### A table of band gaps for crystals of 5 elements

In this section we turn to 9 crystals of 5 elements, whose band gaps were calculated with revTPSS using VASP and are set out in the table below. It should be said that the structures were not relaxed in these calculations but had been relaxed beforehand with PBE. The mean atomic mass in the table is not a result of the calculations but follows directly from the chemical formula.

| crystal | structure | band gap (eV) | mean atomic mass (u) |
|---|---|---|---|
| Ba3Sr3Pb2SO | I-42m | 0.000 | 113.73 |
| LaYRe4Si2C2 | Amm2 | 0.000 | 105.28 |
| CsRbCa2Y2Te6 | C2/m | 1.524 | 103.50 |
| NaSc3HgSb2As2 | Cmm2 | 0.231 | 83.53 |
| NaSc3HgSbAs3 | R3m | 0.298 | 78.33 |
| BaSrHfTiO6 | F-43m | 2.486 | 54.73 |
| CaTiSnPbO6 | I-4 | 2.578 | 50.98 |
| ZrHfNbGeO8 | P222 | 0.000 | 46.94 |
| Sr2Fe2S2OF2 | I4/mmm | 0.000 | 45.01 |

In this table the mean atomic mass does not follow the band gap in any evident manner.